This table holds calculated values of elastic constant C33, elastic constant C44 and longitudinal speed of sound for 10 crystals of space group P3m1. The calculations used PBEsol+D3(BJ) and were run in SIESTA 5.4.2.

```
crystal	C33 (GPa)	C44 (GPa)	longitudinal speed of sound (km/s)
Al2PN	249.94	46	8.238
Al3P2N	237.32	41	8.062
InAlN2	332.41	59	6.880
AlInP2	158.00	30	5.825
Ga2AsP	175.12	37	5.414
Ga3As2P	154.93	40	5.260
AlIn5P6	142.73	27	5.093
AlInAs2	135.24	25	4.764
Cd2HgSe3	83.93	10	3.435
Cd2HgTe3	73.63	10	3.127
```

In most pairs of crystals, the one with the higher elastic constant C44 also has the higher elastic constant C33. An exception appears between Ga3As2P (elastic constant C44 40 GPa, elastic constant C33 154.93 GPa) and AlInP2 (elastic constant C44 30 GPa, elastic constant C33 158.00 GPa). The elastic constant C44 is higher for Ga3As2P, but its elastic constant C33 is lower. Averaged over the 3 crystals that contain nitrogen, the elastic constant C44 is 49 GPa. The remaining crystals average 26 GPa.